Calculated surface energy and band gap of films that contain phosphorus

This entry collects calculated values of the surface energy and band gap for 11 films that contain phosphorus. All calculations were carried out in VASP at the PBE level.

| crystal | crystal structure | film | surface energy (J/m²) | band gap (eV) |
|---|---|---|---|---|
| KLi2PS4(100) | I-42m | 9.8 Å | 0.26 | 2.6 |
| In5AsP4(11-20) | R3m | 4.2 Å | 0.43 | 1.8 |
| Ga2AsP(11-20) | P3m1 | 7.9 Å | 0.53 | 1.6 |
| BaMg2P2(11-20) | P-3m1 | 8.8 Å | 0.71 | 1.5 |
| Al3GaAs3P(11-20) | R3m | 8.0 Å | 0.69 | 1.2 |
| RuP4(001) | P-1 | 11.7 Å | 1.40 | 0.2 |
| NbVAsP(100) | Imm2 | 8.3 Å | 2.33 | 0.0 |
| TaNb3AsP3(010) | Cm | 8.4 Å | 2.53 | 0.0 |
| Al3Sb2P(100) | I-4m2 | 6.4 Å | 0.63 | 0.0 |
| CoAsP(100) | P2_1 | 10.4 Å | 0.98 | 0.0 |
| NaMnP(100) | P4/nmm | 7.5 Å | 0.95 | 0.0 |

At the upper end of the surface energy values stands TaNb3AsP3(010), with 2.53 J/m². At the lower end stands KLi2PS4(100), with 0.26 J/m². A tendency can be seen for the band gap to be smaller in those crystals whose surface energy is higher. The tendency does not hold for RuP4(001) and Al3Sb2P(100). With a surface energy of 1.40 J/m², RuP4(001) exceeds Al3Sb2P(100) (0.63 J/m²) in this respect, but its band gap of 0.2 eV is larger than that of Al3Sb2P(100), which is 0.0 eV.